Calculated density of states near the Fermi level and work function for 8 single layers are given in the table. The calculations used PBE as implemented in VASP. The geometries used here come from an earlier relaxation with PBEsol.

\begin{tabular}{lrr}
\hline
crystal & DOS within 0.2 eV of the Fermi level (states/eV per atom) & work function (eV) \\
\hline
AlPd5I2 & 0.37 & 4.3 \\
CoNiO4 & 0.42 & 7.7 \\
HfVSe4 & 0.42 & 5.3 \\
HfVS4 & 0.44 & 5.8 \\
HfVTe4 & 0.51 & 4.8 \\
MoSnSe4 & 0.59 & 5.1 \\
VBrO & 0.77 & 5.0 \\
ZnPd5Br2 & 0.82 & 5.0 \\
\hline
\end{tabular}

Within this table, knowing the work function of a crystal tells one little about its density of states near the Fermi level.